Computed net spin moment per atom and volume per atom of crystals that contain sulfur

The following data cover 8 crystals that contain sulfur. For each, the table gives the net spin moment per atom and volume per atom, calculated with PBE+D3(BJ) in VASP.

| crystal | structure | net moment per atom (μB) | volume per atom (Å³) |
|---|---|---|---|
| TaMnS4 | P-6m2 | 0.19 | 17.24 |
| V2Sn2SeS7 | P3m1 | 0.17 | 19.91 |
| VMoSe3S | P3m1 | 0.15 | 18.83 |
| VMoS4 | P-6m2 | 0.12 | 16.85 |
| VWTeS3 | P3m1 | 0.11 | 18.35 |
| Re4TeSe3S4 | P3m1 | 0.07 | 18.70 |
| Ti3VSe3S5 | P3m1 | 0.07 | 18.95 |
| VReSe2S2 | P3m1 | 0.03 | 17.43 |

- The largest volume per atom in the table belongs to V2Sn2SeS7 (19.91 Å³). The smallest volume per atom belongs to VMoS4 (16.85 Å³).
- Knowing the volume per atom of a crystal here tells one little about its net spin moment per atom.
- A mean volume per atom of 18.76 Å³ is found for the 5 crystals that contain selenium, against 17.48 Å³ for all other crystals in the table.
- Although the volume per atom of VMoSe3S (18.83 Å³) is close to that of Ti3VSe3S5 (18.95 Å³), their net spin moments per atom are well apart, at 0.15 μB and 0.07 μB.